Using VASP and MS-PBEl, we determined the formation energy, mean nearest-neighbour distance and density of 10 crystals that contain antimony. The table summarizes these results.

```
crystal	structure	formation energy (eV/atom)	mean nearest-neighbour distance (Å)	density (g/cm³)
GaB2Sb3	Imm2	0.28	2.35	5.89
FeNiSb	P-62m	0.06	2.54	8.69
InSb	wurtzite	-0.11	2.85	5.53
In4Sb3As	Amm2	-0.13	2.76	5.50
Ga4Sb3P	P-43m	-0.16	2.51	5.26
Ga4Sb3As	Amm2	-0.16	2.58	5.38
V6SnSb	Pm-3	-0.23	2.53	7.56
Al4Sb3As	Amm2	-0.26	2.59	4.02
Ga4SbP3	P-43m	-0.28	2.43	4.53
In7Au4Sb	P-43m	-0.28	2.85	9.93
```

In the series Al4Sb3As 2.59 Å, Ga4Sb3As 2.58 Å, In4Sb3As 2.76 Å, where only one element changed down its group, the mean nearest-neighbour distance rose at some steps and fell at others. We found no systematic connection between the density and the mean nearest-neighbour distance here.